**Calculated volume per atom and elastic constant C33 across crystals of space group P4/mmm that contain nitrogen**

Calculations with PBEsol in VASP 6.6.1 supply the volume per atom and elastic constant C33 of the 18 crystals of space group P4/mmm that contain nitrogen gathered in the following table.

```
crystal    volume per atom (Å³)  C33 (GPa)
Zn3BN3                     10.3      277.7
Sc2GaInN4                  11.3      320.8
Li2AgN                     15.6      257.6
Al2GaInN4                   9.9      348.3
Li5MoP2N                   12.3      315.2
Mg6SbPN2                   15.3      170.8
Sr6SbPN2                   26.2      119.3
Sc2InBiN4                  13.0      292.5
HfRuN2                     10.5      641.7
TiNbN2                      9.9      703.8
Li5HfAs2N                  14.6      230.4
ScGaN2                     10.5      343.2
YMgNO                      12.5      355.8
SrCa2AsN                   22.6      137.8
TiMoN2                      9.6      644.9
GaInN2                     11.2      303.0
YScN2                      12.8      381.2
YSc2AlN4                   11.5      399.3
```

Where the elastic constant C33 is higher, the volume per atom is usually smaller. An exception appears with YScN2 and Zn3BN3. Although YScN2 has the higher elastic constant C33 (381.2 GPa against 277.7 GPa), its volume per atom of 12.8 Å³ is larger than the 10.3 Å³ of Zn3BN3. YMgNO and GaInN2 likewise run against the tendency, since YMgNO combines a higher elastic constant C33 (355.8 GPa versus 303.0 GPa for GaInN2) with a volume per atom of 12.5 Å³, which is larger than the 11.2 Å³ found for GaInN2. For the 3 crystals that contain phosphorus, the elastic constant C33 averages 201.8 GPa, whereas the other crystals average 375.9 GPa. Across the table, the elastic constant C33 is highest for TiNbN2 (703.8 GPa) and lowest for Sr6SbPN2 (119.3 GPa). As with any calculations of this type, they do not establish that all of these crystals can be made, and some exist only on paper.